Distance to the site's neighbours and change in volume per atom of point defects in crystals that contain aluminium

The table below lists the distance to the site's neighbours and change in volume per atom of 11 point defects in crystals that contain aluminium, calculated with r2SCAN in the unnamed code.

```
crystal	crystal structure	defect	mean distance to neighbours (Å)	change in volume (%)
Al3Ru4Mo	I4/mmm	Ir-doped, cell of 32 atoms	2.63	0.103
AlGaW2B2	Amm2	Ge-doped, cell of 30 atoms	2.35	0.217
Al2Ga2GeO8	C2/m	F-doped, cell of 26 atoms	2.13	2.733
AlCu3	P2_1/m	12.5% Zn	2.61	-0.335
Ti4AlN3	P6_3/mmc	4.17% S	2.25	1.585
Al3Sb2As	P3m1	25% Te	2.70	2.656
Al3Ga3SbAs5	P3m1	16.7% Si	2.51	-0.011
TiAl2O5	Cmcm	Sn-doped, cell of 48 atoms	2.04	2.547
YAlO3	Pnma	Ga-doped, cell of 40 atoms	1.97	1.047
Al2Cu	I4/mcm	6.25% Sb	3.00	2.893
AlGa5P3N3	P3m1	C-doped, cell of 48 atoms	2.02	-0.296
```

The distance to the site's neighbours and the change in volume per atom do not appear to be related in any clear way for these crystals. Of the crystals in the table, Al2Cu with 6.25% Sb has the largest change in volume per atom (2.893 %) and AlCu3 with 12.5% Zn the smallest change in volume per atom (−0.335 %).